## Calculated transverse speed of sound, elastic constant C13, mean nearest-neighbour distance and density for crystals that contain nickel

The table below lists transverse speed of sound, elastic constant C13, mean nearest-neighbour distance and density for 8 crystals that contain nickel, all calculated with PET-OMat-S in UPET 0.3.1.

| crystal | transverse speed of sound (km/s) | C13 (GPa) | mean nearest-neighbour distance (Å) | density (g/cm³) |
|---|---|---|---|---|
| Cs2NiBrCl5 (I4mm) | 1.117 | 9 | 2.5952 | 3.3 |
| In2Ni3PBr (R3m) | 2.148 | 46 | 2.3530 | 7.1 |
| NiPd (P3m1) | 2.531 | 115 | 2.5556 | 10.4 |
| Fe2Co5Ni (P4/mmm) | 2.609 | 135 | 2.4786 | 8.7 |
| Fe2NiPt (P4/mmm) | 2.734 | 137 | 2.6005 | 12.0 |
| Co6NiAg (P-6m2) | 2.822 | 103 | 2.4830 | 9.2 |
| Al5Ni4Pt (P4/mmm) | 2.872 | 147 | 2.5194 | 7.5 |
| CoNi3 (I4/mmm) | 3.271 | 153 | 2.4762 | 9.1 |

CoNi3 comes out with the highest elastic constant C13, 153 GPa. The lowest elastic constant C13 belongs to Cs2NiBrCl5, at 9 GPa. There is a general tendency for a higher transverse speed of sound to come with a higher elastic constant C13. Compare Co6NiAg with Fe2Co5Ni: transverse speed of sound is 2.822 km/s and 2.609 km/s, elastic constant C13 is 103 GPa and 135 GPa. So Co6NiAg has the higher transverse speed of sound but the lower elastic constant C13.